For 7 crystals of space group I4/mmm that contain arsenic I calculated the density of states near the Fermi level, density and mean nearest-neighbour distance with rev-vdW-DF2, using CP2K, and collected the results in the table below. The mean atomic mass isn't a calculated result. It follows directly from the chemical formula.

| crystal | DOS within 0.2 eV of the Fermi level (states/eV per atom) | mean atomic mass (u) | density (g/cm³) | mean nearest-neighbour distance (Å) |
|---|---|---|---|---|
| TaAs2 | 0.47 | 110.26 | 10.8 | 2.78 |
| BaRh2As2 | 0.64 | 98.60 | 7.5 | 2.67 |
| BaRu2As2 | 0.38 | 97.86 | 7.5 | 2.66 |
| SrPd2As2 | 0.41 | 90.06 | 7.3 | 2.74 |
| MoAs2 | 0.70 | 81.93 | 8.2 | 2.78 |
| NbAs2 | 0.50 | 80.92 | 7.8 | 2.79 |
| SrFe2As2 | 0.66 | 69.83 | 6.4 | 2.51 |

If you sort by mean nearest-neighbour distance, NbAs2 comes out on top with 2.79 Å and SrFe2As2 at the bottom with 2.51 Å. On the whole, mean nearest-neighbour distance and density rise together here. Where the mean nearest-neighbour distance is larger, the density is usually higher as well. Compare SrPd2As2 with BaRu2As2. Although SrPd2As2 has the larger mean nearest-neighbour distance, 2.74 Å against 2.66 Å, its density of 7.3 g/cm³ is lower than that of BaRu2As2, 7.5 g/cm³. TaAs2 and NbAs2 have nearly the same mean nearest-neighbour distance (2.78 Å and 2.79 Å), but their density differs clearly: 10.8 g/cm³ against 7.8 g/cm³.